## Calculated mean nearest-neighbour distance, density and bulk modulus of crystals of space group Pa-3

Using the unnamed code with r2SCAN, we calculated the mean nearest-neighbour distance, density and bulk modulus of 18 crystals of space group Pa-3. The table summarizes the values. Unlike the other columns, the mean atomic mass comes from the formula alone, not from the calculations.

```
crystal  mean atomic mass (u)  mean nearest-neighbour distance (Å)  density (g/cm³)  bulk modulus (GPa)
IrO2                     74.7                                1.997            12.81              326.63
WO2                      71.9                                2.032            11.68              314.57
RuO2                     44.4                                1.981             7.80              311.91
TaO2                     71.0                                2.062            11.02              291.08
GeO2                     34.9                                1.918             6.72              281.15
NbO2                     41.6                                2.065             6.43              272.42
HfO2                     70.2                                2.106            10.18              256.05
OsS2                     84.8                                2.284             9.43              209.66
RuS2                     55.1                                2.245             6.14              183.30
FeS2                     40.0                                2.188             5.05              155.70
PtAs2                   115.0                                2.447            10.56              152.39
PtSe2                   117.7                                2.548             9.90              123.47
RuTe2                   118.8                                2.668             8.85              119.82
MoP2                     52.6                                2.297             4.81              119.51
PtTe2                   150.1                                2.738            10.17               98.25
PdSe2                    88.1                                2.466             7.24               91.74
PdTe2                   120.5                                2.763             8.09               75.65
AlAs                     51.0                                2.409             4.00               73.07
```

The mean nearest-neighbour distance and the bulk modulus mostly move in opposite directions. A crystal with a larger mean nearest-neighbour distance usually has a lower bulk modulus. Comparing RuTe2 with AlAs shows an exception. The mean nearest-neighbour distance of RuTe2 is larger (2.668 Å against 2.409 Å), while its bulk modulus is higher (119.82 GPa against 73.07 GPa). The highest bulk modulus in the table belongs to IrO2 (326.63 GPa), and the lowest belongs to AlAs (73.07 GPa).